## Crystals of two elements: calculated minimum optical phonon frequency, elastic constant C33, basal-plane thermal expansion coefficient at 300 K and elastic constant C11

The table lists the minimum optical phonon frequency, elastic constant C33, basal-plane thermal expansion coefficient at 300 K and elastic constant C11 of 9 crystals of two elements, calculated with PET-OMAD-S in UPET 0.3.1.

| crystal | structure | min. optical phonon at Γ (cm⁻¹) | C33 (GPa) | basal-plane thermal expansion coefficient at 300 K (×10⁻⁶/K) | C11 (GPa) |
|---|---|---|---|---|---|
| LiI | wurtzite | 26.4 | 21.30 | 41.71 | 19.0 |
| Al3Ni | P-6m2 | 111.3 | 211.33 | 28.05 | 151.2 |
| Mg3As2 | P-3m1 | 108.7 | 85.99 | 16.95 | 97.1 |
| LiPd | WC type | 188.9 | 145.66 | 15.68 | 192.0 |
| Al3Ni2 | P-3m1 | 199.7 | 284.48 | 11.90 | 240.6 |
| CrSi2 | P6_222 | 192.5 | 383.86 | 9.02 | 402.5 |
| TiO2 | I4_1/amd | 124.6 | 196.76 | 4.79 | 359.6 |
| Si3Ge | P-4m2 | 114.1 | 128.19 | 2.83 | 154.2 |
| BeO | P4_2/mnm | 163.2 | 429.95 | 0.50 | 300.2 |

Crystals with a larger basal-plane thermal expansion coefficient at 300 K generally have a lower elastic constant C11, though not without exception. The tendency does not hold for Al3Ni2 and Si3Ge. Although Al3Ni2 has a larger basal-plane thermal expansion coefficient at 300 K (11.90 ×10⁻⁶/K, against 2.83 ×10⁻⁶/K for Si3Ge), its elastic constant C11 of 240.6 GPa is higher than the 154.2 GPa of Si3Ge.